## Point defects in crystals that contain oxygen compared by maximum gap near the Fermi level and defect formation energy

The table lists the maximum gap near the Fermi level and defect formation energy of 9 point defects in crystals that contain oxygen, all calculated with WC in SIESTA 5.4.2.

```
crystal     crystal structure                                                                defect  max. gap near the Fermi level (eV)  defect formation energy (eV)
Ti3PbO8                  Cmmm                            Ti vacancy (site 1 of 2), cell of 23 atoms                                 0.7                          15.0
Mg3Zn2CdO6               P3m1                            Mg vacancy (site 2 of 3), cell of 35 atoms                                 0.9                           9.0
InGaZnO4                  R3m                   O vacancy (next to 3 In and 1 Zn), cell of 27 atoms                                 1.0                           4.4
GaCuO2               P6_3/mmc  Ga vacancy, −1% biaxial strain in the (0001) plane, cell of 31 atoms                                 1.0                           7.3
MgZn2O3                  C2/m                             O vacancy (site 2 of 4), cell of 23 atoms                                 1.2                           5.2
TiSiO4                  F-43m                                           O vacancy, cell of 23 atoms                                 2.7                           5.6
LaNbO4                 I4_1/a                                           O vacancy, cell of 23 atoms                                 2.7                           6.3
Hf3GeO8                 P-43m                             O vacancy (4-fold site), cell of 23 atoms                                 3.2                           4.2
Ba2SrP2O8                R-3m                                   Sr-on-Ba antisite, cell of 26 atoms                                 5.4                           0.1
```

Crystals with a higher defect formation energy tend to have a smaller maximum gap near the Fermi level. The O vacancy in LaNbO4 and the O vacancy in InGaZnO4 provide a counterexample. The defect formation energy of the O vacancy in LaNbO4 is higher (6.3 eV against 4.4 eV), but the maximum gap near the Fermi level of the O vacancy in LaNbO4 is larger (2.7 eV against 1.0 eV). If we separate the 3 crystals that contain zinc from the rest, their mean maximum gap near the Fermi level is 1.0 eV, compared with 2.6 eV for the rest. The largest maximum gap near the Fermi level belongs to the Sr-on-Ba antisite in Ba2SrP2O8 (5.4 eV) and the smallest to the Ti vacancy in Ti3PbO8 (0.7 eV). The defect energies are for neutral defects, with atoms exchanged with the pure elements.